Exercise: longitudinal speed of sound, Poisson's ratio and transverse speed of sound of crystals of space group P3m1 that contain nitrogen

The longitudinal speed of sound, Poisson's ratio and transverse speed of sound of 9 crystals of space group P3m1 that contain nitrogen are given below. These values come from calculations with PET-OMat-S in UPET 0.3.1.

```
crystal     longitudinal speed of sound (km/s)  Poisson's ratio  transverse speed of sound (km/s)
EuSnN2                                     4.0             0.40                               1.7
ZrWN                                       5.5             0.32                               2.8
Al2InAsN2                                  6.1             0.29                               3.3
AlIn2N3                                    6.2             0.29                               3.4
Hf3Nb3CN5                                  6.4             0.28                               3.5
Sc4AlGa3N8                                 7.5             0.31                               3.9
HfMoCN                                     6.9             0.24                               4.0
Zr2HfCN2                                   6.9             0.24                               4.0
Ta2Nb2CN3                                  7.2             0.24                               4.2
```

Split the table into two groups. The 4 crystals that contain carbon have a mean Poisson's ratio of 0.25. The others have a mean of 0.32. The transverse speed of sound and the Poisson's ratio are roughly opposed here. A higher transverse speed of sound generally comes with a lower Poisson's ratio. An exception to the trend: Sc4AlGa3N8 has a higher transverse speed of sound than Al2InAsN2 (3.9 km/s against 3.3 km/s), but a higher Poisson's ratio (0.31 against 0.29).